## Calculated Young's modulus and lattice parameter a of crystals with the Heusler structure

The Young's modulus and lattice parameter a of 13 crystals with the Heusler structure were calculated with PBEsol. The program was VASP. The results are in the table.

```
crystal  Young's modulus (GPa)  a (Å)
Ti2FeCo                  205.1   5.85
ScAlNi2                  166.1   5.98
ZrInNi2                  161.0   6.23
TiZnCu2                  154.8   5.91
ScInNi2                  153.4   6.19
LiGa2Co                  153.0   5.79
NbGaNi2                  123.0   5.91
MgGaNi2                  120.0   5.84
ZrInAu2                   88.3   6.72
Y2ZnHg                    82.0   7.21
Mg2AgSb                   57.5   6.94
Ca2LiIn                   51.1   7.63
KNa2P                     37.9   7.16
```

The Young's modulus ranges from 37.9 GPa for KNa2P to 205.1 GPa for Ti2FeCo. Crystals with a higher Young's modulus mostly have a smaller lattice parameter a. Not every pair follows the trend. Take ZrInNi2 and MgGaNi2, with a Young's modulus of 161.0 GPa and 120.0 GPa. The lattice parameter a values are 6.23 Å and 5.84 Å. So the lattice parameter a of ZrInNi2 is larger, against the trend.